Calculated maximum shift of a host atom and maximum gap near the Fermi level for copper interstitials

This table holds the maximum shift of a host atom and maximum gap near the Fermi level of 18 copper interstitials, calculated with PBEsol in GPAW 26.7.0.

| crystal | crystal structure | defect | max. shift of a host atom (Å) | max. gap near the Fermi level (eV) |
|---|---|---|---|---|
| CdTe | wurtzite | Cu interstitial, cell of 37 atoms | 0.083 | 0.6 |
| CaF2 | fluorite | Cu interstitial, cell of 25 atoms | 0.087 | 1.8 |
| ZnGeP2 | I-42d | Cu interstitial, cell of 33 atoms | 0.088 | 0.6 |
| MgZn2S3 | I-4m2 | Cu interstitial, cell of 31 atoms | 0.089 | 1.9 |
| SiC | P6_3mc | Cu interstitial, cell of 33 atoms | 0.113 | 2.0 |
| Ga2TeS2 | I4_1md | Cu interstitial, cell of 31 atoms | 0.120 | 1.5 |
| AlGa4As5 | Imm2 | Cu interstitial, cell of 31 atoms | 0.126 | 0.5 |
| InAlN2 | P3m1 | Cu interstitial, cell of 37 atoms | 0.154 | 0.2 |
| Al3Ga2InAs6 | Pm | Cu interstitial, cell of 25 atoms | 0.184 | 0.5 |
| GaCuS2 | I-42d | Cu interstitial, cell of 33 atoms | 0.201 | 0.6 |
| CaBr2 | P4_2/mnm | Cu interstitial, cell of 25 atoms | 0.207 | 1.6 |
| In2S3 | R-3c | Cu interstitial, cell of 31 atoms | 0.291 | 0.4 |
| AlCuSe2 | I-42d | Cu interstitial, cell of 33 atoms | 0.349 | 0.7 |
| Ge3N4 | I-43d | Cu interstitial, cell of 29 atoms | 0.394 | 1.9 |
| SiGe5N8 | Pm | Cu interstitial, cell of 29 atoms | 0.477 | 1.6 |
| InBiS3 | P2_1/m | Cu interstitial, cell of 31 atoms | 0.530 | 1.0 |
| NaInSe2 | R-3m | Cu interstitial, cell of 29 atoms | 0.679 | 0.8 |
| ZnCdHg2S4 | Amm2 | Cu interstitial, cell of 33 atoms | 1.008 | 0.5 |

Of all entries, the Cu interstitial in ZnCdHg2S4 comes out with the largest maximum shift of a host atom (1.008 Å). The smallest maximum shift of a host atom is that of the Cu interstitial in CdTe, at 0.083 Å. In this set, knowing the maximum gap near the Fermi level of a crystal tells me little about its maximum shift of a host atom.